## Calculated density and band gap of crystals that contain sulfur

MS2 calculations in VASP give the density and band gap shown below for 9 crystals that contain sulfur.

```
crystal       structure  density (g/cm³)  band gap (eV)
Cd2SeS           P6_3mc             5.16            1.1
CsBiS2             R-3m             5.53            1.5
ZnS                 R3m             4.14            2.6
Mg2CdHgSeS3        Amm2             4.48            1.5
AlAgSeS      I2_12_12_1             4.52            2.0
Ge4TeS3           Pm-3m             5.00            0.0
CdZnS2            P-4m2             4.50            1.8
Hg2SeS            P-4m2             7.70            0.0
Cs2Y2S3O             Pm             4.30            2.3
```

Crystals whose density is higher tend to have a smaller band gap. One case against the tendency is CsBiS2 versus Ge4TeS3: density 5.53 g/cm³ against 5.00 g/cm³, but band gap 1.5 eV against 0.0 eV, so the band gap of CsBiS2 is larger. Values of density run from 4.14 g/cm³ (ZnS) up to 7.70 g/cm³ (Hg2SeS). Calculations of this kind do not show whether all of these crystals can be made, and some exist only on paper.